This table holds calculated maximum atomic spin moment and density of states near the Fermi level for 10 sheets that contain sulfur. The method is LDA, the program CP2K 2026.2. The structures were relaxed beforehand with PBE+D3(BJ).

```
crystal,form,max. spin moment of an atom (μB),DOS within 0.2 eV of the Fermi level (states/eV per atom)
MnGa2S4,single layer,4.23,0.281
V2AsPS6,single layer,2.11,0.548
VSn2S6,2 layers,1.12,0.300
VSnSeS3,2 layers,0.95,0.489
VSeS,single layer,0.85,0.576
VS2,2 layers,0.76,0.638
VSn2Se3S3,2 layers,0.00,0.350
VCrS4,single layer,0.00,0.588
NiPS3,2 layers,0.00,0.645
CoSO,single layer,0.00,1.314
```

Crystals with a higher density of states near the Fermi level mostly have a smaller maximum atomic spin moment. VSeS and VSn2Se3S3 run against this: VSeS has the higher density of states near the Fermi level (0.576 states/eV per atom against 0.350 states/eV per atom), yet its maximum atomic spin moment is larger (0.85 μB against 0.00 μB). At 1.314 states/eV per atom, the density of states near the Fermi level of CoSO is the highest in the table. At 0.281 states/eV per atom, that of MnGa2S4 is the lowest. The 3 crystals that contain tin have a mean density of states near the Fermi level of 0.380 states/eV per atom, the others one of 0.656 states/eV per atom.